The table below lists the calculated maximum atomic spin moment and maximum gap near the Fermi level of 9 point defects in crystals that contain yttrium. All values were obtained with PBEsol in VASP.

| crystal | crystal structure | defect | max. spin moment of an atom (μB) | max. gap near the Fermi level (eV) |
|---|---|---|---|---|
| YScO3 | P2_1/m | Y vacancy, cell of 29 atoms | 0.325 | 2.91 |
| YAl2InN4 | P-42m | 25% C | 0.354 | 0.62 |
| YGaO3 | R32 | Ga vacancy, cell of 39 atoms | 0.173 | 3.28 |
| YAlO3 | R-3c | 25% Cd | 0.109 | 4.22 |
| YTaSi2O8 | I-4m2 | Ta-on-Si antisite (site 2 of 2), cell of 36 atoms | 0.238 | 3.29 |
| Y2ScAlO6 | R-3 | Al vacancy, cell of 39 atoms | 0.220 | 3.98 |
| Y2ScAlN4 | P-42m | Y vacancy, cell of 31 atoms | 0.370 | 0.86 |
| LaYAl2O6 | R32 | Hg-doped, cell of 40 atoms | 0.199 | 3.77 |
| Y2O3 | Ia-3 | H interstitial, cell of 41 atoms | 0.142 | 3.46 |

Among these crystals, YAlO3 with 25% Cd has the largest maximum gap near the Fermi level at 4.22 eV, while YAl2InN4 with 25% C has the smallest at 0.62 eV. Crystals with a larger maximum gap near the Fermi level tend to have a smaller maximum atomic spin moment. Compare the Al vacancy in Y2ScAlO6 with the Ga vacancy in YGaO3. The maximum gap near the Fermi level is larger for the Al vacancy in Y2ScAlO6 (3.98 eV against 3.28 eV), but the maximum atomic spin moment of the Al vacancy in Y2ScAlO6 is larger (0.220 μB against 0.173 μB).